### Calculated outward shift of the neighbours, maximum shift of a host atom and defect formation energy of point defects in crystals that contain gallium

In this section I turn to 13 point defects in crystals that contain gallium. Their outward shift of the neighbours, maximum shift of a host atom and defect formation energy, as listed below, come from calculations with MACE-MPA-0 that I carried out in MACE.

```
crystal     crystal structure                                               defect  mean outward shift of neighbours (Å)  max. shift of a host atom (Å)  defect formation energy (eV)
AlGa4InSb6               P3m1    Sb-on-Ga antisite (site 4 of 4), cell of 36 atoms                                 0.198                           0.22                           1.0
Ga2In2AsP3               Pmm2                  In-on-As antisite, cell of 32 atoms                                 0.100                           0.16                           1.6
Nb3Ga                   Pm-3n                         Ga vacancy, cell of 31 atoms                                 0.029                           0.05                           2.5
InGaZnO4                  R3m  O vacancy (next to 1 Ga and 3 Zn), cell of 27 atoms                                 0.014                           0.24                           4.6
GaIn3P4                  P3m1            P vacancy (site 3 of 8), cell of 47 atoms                                -0.025                           0.58                           2.7
Ga2In3AsP4                R3m           Ga vacancy (next to 4 P), cell of 29 atoms                                -0.031                           0.27                           2.9
Zn2AlGa3O8               R-3m                  Ga-on-Zn antisite, cell of 28 atoms                                -0.065                           0.08                          -0.1
AlGa3O6                    Cm            O vacancy (site 6 of 6), cell of 29 atoms                                -0.112                           0.65                           5.8
Ga7Te10                   R32           Ga vacancy (site 3 of 3), cell of 33 atoms                                -0.149                           1.45                           0.7
AlGa3In2P6                 Cm           In vacancy (site 1 of 2), cell of 23 atoms                                -0.218                           0.25                           2.6
GaS                         –                   S vacancy, sheet, cell of 35 atoms                                -0.322                           0.36                           1.3
GaInSe2                     –                  Ga vacancy, sheet, cell of 47 atoms                                -0.330                           1.02                           1.7
AlGaInAs3                  Pm           As vacancy (site 2 of 6), cell of 23 atoms                                -0.363                           0.91                           2.6
```

The largest outward shift of the neighbours in the table belongs to the Sb-on-Ga antisite in AlGa4InSb6 and the smallest to the As vacancy in AlGaInAs3. Looking down the table, I see that the crystals with a larger outward shift of the neighbours mostly show a smaller maximum shift of a host atom.

A counterexample: the O vacancy in InGaZnO4 (outward shift of the neighbours 0.014 Å, maximum shift of a host atom 0.24 Å) and the Ga-on-Zn antisite in Zn2AlGa3O8 (outward shift of the neighbours -0.065 Å, maximum shift of a host atom 0.08 Å). The outward shift of the neighbours of the O vacancy in InGaZnO4 is larger, yet its maximum shift of a host atom is larger. The P vacancy in GaIn3P4 and the In vacancy in AlGa3In2P6 also run against the tendency: the outward shift of the neighbours is -0.025 Å for the P vacancy in GaIn3P4 and -0.218 Å for the In vacancy in AlGa3In2P6, yet the maximum shift of a host atom is 0.58 Å for the P vacancy in GaIn3P4 and 0.25 Å for the In vacancy in AlGa3In2P6, so the maximum shift of a host atom of the P vacancy in GaIn3P4 is larger.